### Computed surface energy and mean nearest-neighbour distance, films with (110) faces that contain nitrogen

The table below lists the surface energy and mean nearest-neighbour distance of 12 films with (110) faces that contain nitrogen, which I calculated with MACE-MPA-0 in MACE 0.3.16.

```
crystal	crystal structure	film	surface energy (J/m²)	mean nearest-neighbour distance (Å)
NbN(110)	zinc blende	10.1 Å	0.885	2.02
ScInN2(110)	P4/mmm	6.9 Å	1.006	2.25
NbNO(110)	I4_1md	8.4 Å	1.123	1.92
HfTiNbN3(110)	I4mm	8.7 Å	1.204	2.12
ZrTiN2(110)	P4/mmm	8.8 Å	1.274	2.16
InN(110)	rock salt	11.5 Å	1.441	2.30
Hf2CN(110)	P4/mmm	9.1 Å	1.773	2.23
WMoN(110)	I4_1md	4.5 Å	2.274	2.01
HfN(110)	rock salt	14.5 Å	2.381	2.21
ZrN(110)	rock salt	6.5 Å	2.386	2.19
ScN(110)	rock salt	12.7 Å	2.538	2.14
TiN(110)	rock salt	10.4 Å	2.579	2.07
```

The surface energy and the mean nearest-neighbour distance do not appear to be related in any clear way here. I get the largest mean nearest-neighbour distance for InN(110), at 2.30 Å, and the smallest mean nearest-neighbour distance for NbNO(110), at 1.92 Å.